## Calculated maximum zone-centre phonon frequency without LO shift and volume per atom of crystals of space group P3m1

Listed here are 11 crystals of space group P3m1 together with their maximum zone-centre phonon frequency without LO shift and volume per atom, each value having been calculated at the PET-OMat-S+D3(BJ) level in UPET.

\begin{tabular}{lrr}
\hline
crystal & max. phonon at Γ, no LO shift (cm⁻¹) & volume per atom (Å³) \\
\hline
GaInP2 & 366 & 22.85 \\
PtSn2SeS5 & 343 & 21.07 \\
AlIn2SbAs2 & 343 & 28.50 \\
Mo4Te3Se5 & 339 & 21.28 \\
Zn3TeS2 & 329 & 22.22 \\
GeSnSe3S & 326 & 23.29 \\
ZnHg2SeS2 & 288 & 24.75 \\
Zn3Cd3Te5S & 277 & 29.76 \\
GaIn3Se4 & 253 & 28.21 \\
MgCdTe2 & 252 & 33.86 \\
Cd2AsBr & 212 & 31.06 \\
\hline
\end{tabular}

Among the crystals in the table, GaInP2 has the highest maximum zone-centre phonon frequency without LO shift, at 366 cm⁻¹, while Cd2AsBr has the lowest, at 212 cm⁻¹. A larger volume per atom is usually accompanied by a lower maximum zone-centre phonon frequency without LO shift in this table. An exception is AlIn2SbAs2 compared with GeSnSe3S. Its volume per atom is larger: 28.50 Å³ versus 23.29 Å³. Its maximum zone-centre phonon frequency without LO shift is higher: 343 cm⁻¹ versus 326 cm⁻¹. A further counterexample is provided by GaInP2 and Mo4Te3Se5. Although the volume per atom of GaInP2 is larger (22.85 Å³ against 21.28 Å³), its maximum zone-centre phonon frequency without LO shift is higher, at 366 cm⁻¹ as opposed to 339 cm⁻¹ for Mo4Te3Se5. For AlIn2SbAs2 the volume per atom is 28.50 Å³ and for GaIn3Se4 it is 28.21 Å³, nearly the same value, but the maximum zone-centre phonon frequency without LO shift is 343 cm⁻¹ for the former and 253 cm⁻¹ for the latter.